**Computed distance to the site's neighbours, change in volume per atom and substitution energy for point defects in crystals that contain phosphorus**

We calculated the distance to the site's neighbours, change in volume per atom and substitution energy of 17 point defects in crystals that contain phosphorus. The method was SevenNet-0+D3(BJ), and the runs were done in SevenNet 0.13.0.

```
crystal	crystal structure	defect	mean distance to neighbours (Å)	change in volume (%)	substitution energy (eV)
Li3PS4	Fmm2	Si-doped, −0.75% biaxial strain in the (110) plane, cell of 32 atoms	2.1297	0.834	-0.8
Ga4SbAs2P	P3m1	Se-doped, cell of 32 atoms	2.5441	1.011	-0.4
Y4ZnP4O	P-43m	F-doped, cell of 40 atoms	2.3136	0.060	-0.1
Zn2HgSn3P6	P-4m2	Ga-doped, cell of 24 atoms	2.3944	-1.753	-0.1
In3AgP2Te2	P-4m2	Ge-doped, cell of 32 atoms	2.6006	0.926	0.5
CdP2	Pna2_1	Te-doped, cell of 24 atoms	2.5734	3.470	0.6
Ga5InP6	Pmm2	Zn-doped, cell of 24 atoms	2.3603	0.208	0.6
Ga4As3P	R3m	Sn-doped, −0.5% biaxial strain in the (0001) plane, cell of 32 atoms	2.5668	0.681	0.7
In3As2P	Pmm2	Ge-doped, cell of 24 atoms	2.5930	1.444	0.7
AlGaIn2P4	P3m1	Zn-doped, cell of 32 atoms	2.4002	0.011	0.8
Al4As3P	P-43m	Sn-doped, cell of 32 atoms	2.6017	1.160	0.9
Ga2InP3	P3m1	Cd-doped, cell of 24 atoms	2.5153	1.960	1.0
Al6Sb2As3P	Cm	Sn-doped, cell of 24 atoms	2.6002	1.905	1.5
YPO4	I4_1/amd	F-doped, cell of 36 atoms	1.6756	0.969	1.5
Ba3Sr3P4O16	C2/m	F-doped, cell of 26 atoms	2.3981	3.140	2.0
BaGeP2O8	C2/m	Cl-doped, cell of 36 atoms	2.0751	2.058	2.6
K2BaMgP2O8	P-3m1	Sn-doped, cell of 42 atoms	1.9404	4.671	6.7
```

In the table, Sn-doped Al4As3P has the largest distance to the site's neighbours. That value is 2.6017 Å. At the other end sits F-doped YPO4, with 1.6756 Å. Now compare the distance to the site's neighbours with the substitution energy. In this table there is no clear relation between them. 5 of the crystals contain oxygen. Their average distance to the site's neighbours comes to 2.0806 Å. The other crystals average 2.4900 Å. Each defect is neutral. The energy is for atoms swapped with the pure elements.